## A comparison of change in volume per atom, distance to the site's neighbours and maximum atomic spin moment among iron-doped crystals

The following table summarises calculated change in volume per atom, distance to the site's neighbours and maximum atomic spin moment for 13 iron-doped crystals, obtained with PBE+D3(BJ) in the unnamed code.

```
crystal,crystal structure,defect,change in volume (%),mean distance to neighbours (Å),max. spin moment of an atom (μB)
VMoS4,P-6m2,"Fe-doped, cell of 24 atoms",-1.353,2.282,0.00
AlGaIn2Se3S,P3m1,"Fe-doped, cell of 32 atoms",-1.093,2.390,2.77
TaMo3S8,P-6m2,"Fe-doped, cell of 36 atoms",-0.840,2.309,1.14
TaW2MoS8,Pmm2,"Fe-doped, cell of 48 atoms",-0.792,2.305,0.80
V2W2SeS7,Pm,"Fe-doped, cell of 24 atoms",-0.788,2.306,0.50
W2SeS3,P3m1,"Fe-doped, +1% biaxial strain in the (0001) plane, cell of 24 atoms",-0.635,2.350,1.80
MoS2,P6_3/mmc,"Fe-doped, +0.75% biaxial strain in the (0001) plane, cell of 24 atoms",-0.543,2.331,1.78
WMo3Se3S5,Pm,"Fe-doped, cell of 24 atoms",-0.490,2.356,1.75
WMoSeS3,P3m1,"Fe-doped, cell of 24 atoms",-0.488,2.334,1.79
WMoSe2S2,P-6m2,"Fe-doped, cell of 24 atoms",-0.467,2.345,1.85
Mo4SeS7,P3m1,"Fe-doped, cell of 48 atoms",-0.308,2.376,1.69
W3MoS8,Imm2,"Fe-doped, cell of 48 atoms",-0.305,2.292,1.15
W4SeS7,P3m1,"Fe-doped, cell of 48 atoms",-0.229,2.336,1.75
```

At 2.390 Å, the distance to the site's neighbours of Fe-doped AlGaIn2Se3S is largest among these crystals, and at 2.282 Å, that of Fe-doped VMoS4 is smallest. Sorting the crystals by distance to the site's neighbours reveals a general tendency for the maximum atomic spin moment to be larger where the distance to the site's neighbours is larger. A counterexample is provided by Fe-doped Mo4SeS7, whose distance to the site's neighbours of 2.376 Å is larger than the 2.334 Å of Fe-doped WMoSeS3, while its maximum atomic spin moment of 1.69 μB is smaller than that of Fe-doped WMoSeS3, which is 1.79 μB. Fe-doped V2W2SeS7 and Fe-doped W3MoS8 also go against the tendency. Although the distance to the site's neighbours of Fe-doped V2W2SeS7 is larger (2.306 Å compared with 2.292 Å for Fe-doped W3MoS8), its maximum atomic spin moment of 0.50 μB is smaller than the 1.15 μB found for Fe-doped W3MoS8. For the 8 crystals that contain selenium, the distance to the site's neighbours averages 2.349 Å. The remaining entries average 2.304 Å.